The table below lists the mean nearest-neighbour distance and surface energy of 10 films that contain tellurium. All values were calculated with PET-OMat-S in UPET 0.3.1.

```
crystal	crystal structure	film	mean nearest-neighbour distance (Å)	surface energy (J/m²)
FeTe2(010)	Pnnm	6.2 Å	2.5532	0.63
SrTe(110)	rock salt	4.7 Å	3.1743	0.45
Ge2SnTe2Se(010)	Cm	6.3 Å	2.6772	0.32
ZnNiTe2(10-10)	P-3m1	3.7 Å	2.6299	0.26
Sb4Te5Se(010)	Cm	6.3 Å	2.8206	0.26
Cd3TeSe2(11-20)	P3m1	6.6 Å	2.6706	0.24
InBiTe2(11-20)	R-3m	9.0 Å	3.0349	0.20
MgZnHgTe3(11-20)	P3m1	11.2 Å	2.7214	0.19
MgZn2Hg2Te5(100)	I-4m2	4.5 Å	2.6838	0.14
InAuTe2(11-20)	P3m1	4.6 Å	2.6939	0.09
```

The surface energy ranges from 0.09 J/m² for InAuTe2(11-20) to 0.63 J/m² for FeTe2(010). There is no discernible relation between the mean nearest-neighbour distance and the surface energy in these data. With mean nearest-neighbour distances of 2.6772 Å and 2.6939 Å, Ge2SnTe2Se(010) and InAuTe2(11-20) are close in mean nearest-neighbour distance. In surface energy they are far apart, at 0.32 J/m² and 0.09 J/m².